The table lists the maximum shift of a host atom, defect formation energy and outward shift of the neighbours of 9 point defects in crystals that contain silicon, calculated with PBE in VASP.

| crystal | crystal structure | defect | max. shift of a host atom (Å) | defect formation energy (eV) | mean outward shift of neighbours (Å) |
|---|---|---|---|---|---|
| NbWSi4 | C2/m | W-on-Nb antisite, cell of 36 atoms | 0.02 | 0.4 | 0.0 |
| Si3Ge3N8 | R-3m | N vacancy (next to 3 Ge and 1 Si), cell of 27 atoms | 0.03 | 3.3 | 0.0 |
| NiPtSi | half-Heusler | Ni-on-Si antisite, cell of 24 atoms | 0.04 | 2.3 | 0.0 |
| PdPtSi | half-Heusler | Si-on-Pt antisite, cell of 24 atoms | 0.04 | 2.2 | 0.0 |
| SiC | P6_3mc | C vacancy (site 3 of 3), cell of 47 atoms | 0.07 | 4.0 | 0.0 |
| SiGeO4 | P2_1/c | Ge-on-Si antisite, cell of 36 atoms | 0.09 | 3.1 | 0.1 |
| SiSnC2 | P3m1 | Sn vacancy (site 2 of 3), cell of 35 atoms | 0.19 | 5.0 | 0.0 |
| Si3Ge5Sn2 | I-4m2 | Ge vacancy (site 1 of 3), cell of 29 atoms | 0.24 | 3.2 | -0.2 |
| Hf2SiSnO8 | Cmm2 | Si-on-Hf antisite (site 1 of 2), cell of 24 atoms | 0.26 | 4.3 | -0.2 |

At 0.26 Å, the maximum shift of a host atom of the Si-on-Hf antisite in Hf2SiSnO8 is the largest in the set, and at 0.02 Å, that of the W-on-Nb antisite in NbWSi4 is the smallest. The maximum shift of a host atom and the defect formation energy mostly rise together across the table. Compare the Ge-on-Si antisite in SiGeO4 with the N vacancy in Si3Ge3N8: the maximum shift of a host atom is 0.09 Å against 0.03 Å, while the defect formation energy is 3.1 eV against 3.3 eV, so the Ge-on-Si antisite in SiGeO4 has the lower defect formation energy despite the larger maximum shift of a host atom. A mean maximum shift of a host atom of 0.23 Å holds for the 3 crystals that contain tin. The remaining ones average 0.05 Å. The energies describe neutral defects, with atoms exchanged with the pure elements.